Films that contain iron: maximum atomic spin moment and density of states near the Fermi level

Calculated maximum atomic spin moment and density of states near the Fermi level are given for 15 films that contain iron. The calculations used PBE and were run in the unnamed plane-wave code.

```
crystal         crystal structure                    film  max. spin moment of an atom (μB)  DOS within 0.2 eV of the Fermi level (states/eV per atom)
FeB(010)                        –  7 Å, Fe at the surface                              1.60                                                       0.92
FeGe(001)                   P2_13                   9.3 Å                              2.05                                                       0.87
FeCu4(10-11)                 R-3m                   8.8 Å                              2.72                                                       0.54
TiFeB2(110)                Pmn2_1                   8.0 Å                              1.36                                                       0.69
Fe3Co2B5(010)                   –  7 Å, Co at the surface                              1.31                                                       0.81
Mn2Fe3B5(010)                   –  7 Å, Mn at the surface                              2.43                                                       0.66
Fe3Ge(111)             Cu3Au type                   4.2 Å                              2.36                                                       1.10
ScTaFeCo(110)                P4mm                   4.3 Å                              1.19                                                       1.10
ZrTiFe2H2(010)               Amm2                   9.0 Å                              2.64                                                       0.58
FeCoB2(010)                P2_1/m                   6.0 Å                              1.86                                                       0.68
Fe2Ni9Pt(0001)              P-3m1                  12.4 Å                              3.08                                                       1.13
AlFe6AsN2(100)              I-42m                   5.2 Å                              1.97                                                       0.97
Fe2CoPt(010)                 Immm                   4.3 Å                              2.99                                                       1.02
TiFeCo2(110)                    –  8 Å, Ti at the surface                              2.74                                                       0.68
FeCo(100)                       –  8 Å, Fe at the surface                              2.90                                                       1.06
```

No clear relation between the maximum atomic spin moment and the density of states near the Fermi level is apparent in this table. Fe2Ni9Pt(0001) has the highest density of states near the Fermi level in this set (1.13 states/eV per atom). The lowest value is that of FeCu4(10-11) (0.54 states/eV per atom). Splitting the table by whether the crystals contain titanium gives mean densities of states near the Fermi level of 0.65 states/eV per atom for those 3 crystals and 0.91 states/eV per atom for the others.